For 11 crystals of the Cu3Au type, the product of resistivity and mean free path and shear modulus were calculated with PBE using GPAW, and the results are collected in the following table.

```
crystal  resistivity × mean free path (×10⁻¹⁶ Ω m²)  shear modulus (GPa)
Ni3Ge                                          26.0                87.29
Ni3Si                                          24.7               106.13
ScAl3                                          13.3                68.30
LuAl3                                          12.3                63.24
Ag3Au                                           9.7                27.84
TiZn3                                           9.4                43.60
Cu3Au                                           9.3                45.61
LuGa3                                           9.2                38.15
Cd3Pd                                           9.2                23.72
ScGa3                                           8.8                36.81
Cu3Pd                                           8.2                46.99
```

In these crystals, a higher shear modulus generally goes along with a larger product of resistivity and mean free path. A counterexample is provided by Cu3Pd, whose shear modulus of 46.99 GPa is higher than the 27.84 GPa of Ag3Au, while its product of resistivity and mean free path of 8.2 ×10⁻¹⁶ Ω m² is smaller than that of Ag3Au, which is 9.7 ×10⁻¹⁶ Ω m². The shear modulus ranges from 23.72 GPa for Cd3Pd to 106.13 GPa for Ni3Si.